Calculated Fermi velocity and density of states near the Fermi level of crystals of two elements

The following values of Fermi velocity and density of states near the Fermi level were obtained from PBE calculations in FLEUR MaX-R8.1 for 14 crystals of two elements. The geometries used here come from a relaxation carried out beforehand with PBEsol.

```
crystal     structure  mean Fermi velocity (×10⁵ m/s)  DOS within 0.2 eV of the Fermi level (states/eV per atom)
In2Au    antifluorite                          11.434                                                      0.346
Ag3Bi      Cu3Au type                          11.009                                                      0.294
Cd3Ni      Cu3Au type                           9.056                                                      0.406
Rh2P     antifluorite                           8.798                                                      0.307
AgSb        NiAs type                           8.092                                                      0.427
IrSn        NiAs type                           7.494                                                      0.396
CoSi        NiAs type                           5.412                                                      0.494
AlRh             P3m1                           4.647                                                      0.704
FePd        NiAs type                           3.809                                                      0.752
HfAl          WC type                           3.759                                                      1.083
TiNi        CsCl type                           3.476                                                      1.364
Ru3Ge      Cu3Au type                           2.510                                                      1.754
TiNi             Cmcm                           2.136                                                      0.656
LuS          wurtzite                           1.985                                                      1.495
```

As a general tendency, the density of states near the Fermi level is lower where the Fermi velocity is higher. An exception is found in HfAl and TiNi (Cmcm): although the Fermi velocity of HfAl is higher (3.759 ×10⁵ m/s against 2.136 ×10⁵ m/s), its density of states near the Fermi level is higher than that of TiNi (Cmcm) (1.083 states/eV per atom against 0.656 states/eV per atom). The density of states near the Fermi level ranges from 0.294 states/eV per atom for Ag3Bi to 1.754 states/eV per atom for Ru3Ge.